The table lists the electron affinity, minimum direct gap and ionisation energy of 12 films that contain sulfur, calculated with PBE in CP2K. Lattice parameters and atomic positions were fixed at the values from a PBEsol relaxation.

```
crystal               crystal structure    film  electron affinity (eV)  minimum direct gap (eV)  ionisation energy (eV)
BaCSNCl(010)                     P2_1/m   6.9 Å                   1.615                     3.86                   5.394
KHS(010)                         P2_1/m   4.9 Å                   1.834                     3.18                   4.971
LiAlS2(11-20)                      P3m1   7.5 Å                   3.551                     2.78                   6.298
Zn2TeS(11-20)                      P3m1   8.1 Å                   3.424                     2.01                   5.438
Pb2SeS(11-20)                      R-3m   4.2 Å                   3.105                     1.85                   4.757
Cd4Te2SeS(010)                       Cm   8.8 Å                   4.017                     1.48                   5.494
Ag2S(100)                          Cmcm   7.0 Å                   4.201                     1.29                   5.027
ZnHgSeS(11-20)                      R3m   8.1 Å                   4.459                     1.25                   5.711
Ge4TeSeS2(010)                       Cm   5.9 Å                   4.258                     0.88                   4.906
Pb3TeSeS(11-20)                    P3m1   6.5 Å                   3.932                     0.81                   4.469
Pb4TeSe2S(110)                     P4mm   9.2 Å                   3.869                     0.53                   4.358
Cd3Hg3TeSe2S3(10-10)               P31m  19.3 Å                   4.911                     0.46                   5.371
```

- A larger electron affinity mostly goes with a smaller minimum direct gap, though not in every case.
- Ag2S(100) runs against this trend: its electron affinity is larger than that of Pb4TeSe2S(110) (4.201 eV against 3.869 eV), yet its minimum direct gap is larger (1.29 eV against 0.53 eV).
- A further departure occurs for LiAlS2(11-20) and Pb2SeS(11-20): although LiAlS2(11-20) has a larger electron affinity (3.551 eV versus 3.105 eV), its minimum direct gap (2.78 eV) is larger than that of Pb2SeS(11-20) (1.85 eV).
- The 7 crystals that contain selenium have a mean electron affinity of 4.079 eV, the others one of 2.925 eV.
- Values of electron affinity range from 1.615 eV for BaCSNCl(010) to 4.911 eV for Cd3Hg3TeSe2S3(10-10).